Here are 13 films with (10-10) faces. For each one we give the surface energy, work function and density of states near the Fermi level, calculated with r2SCAN in VASP.

```
crystal,crystal structure,film,surface energy (J/m²),work function (eV),DOS within 0.2 eV of the Fermi level (states/eV per atom)
Ir(10-10),hcp,14.1 Å,2.437,5.51,1.26
CoS(10-10),NiAs type,5.7 Å,0.610,5.37,0.96
PtAs(10-10),NiAs type,6.7 Å,0.607,5.04,0.60
Mo2C(10-10),P-31m,9.0 Å,3.143,4.47,0.78
Ti3Al2Mo(10-10),P-3m1,15.4 Å,2.410,3.99,0.59
NbN(10-10),NiAs type,10.1 Å,2.163,3.98,0.39
ScAgGe(10-10),P-62m,3.9 Å,1.433,3.97,0.83
ZrHfSn(10-10),P-62m,13.3 Å,1.915,3.87,0.78
ScOs2(10-10),P6_3/mmc,8.9 Å,2.623,3.67,1.08
CaMg2(10-10),P6_3/mmc,16.2 Å,0.692,3.18,0.69
ThInNi(10-10),P-62m,12.5 Å,1.475,3.07,0.68
LaInPt(10-10),P-62m,19.8 Å,1.149,2.88,0.74
ThAlRh(10-10),P-62m,12.3 Å,1.536,2.81,0.64
```

Mo2C(10-10) has the highest surface energy in the table, at 3.143 J/m². PtAs(10-10) has the lowest surface energy, at 0.607 J/m². In this table, the density of states near the Fermi level and the surface energy show no clear relation. PtAs(10-10) (0.60 states/eV per atom) and Ti3Al2Mo(10-10) (0.59 states/eV per atom) are nearly level in the density of states near the Fermi level. In the surface energy they are clearly apart, at 0.607 J/m² and 2.410 J/m².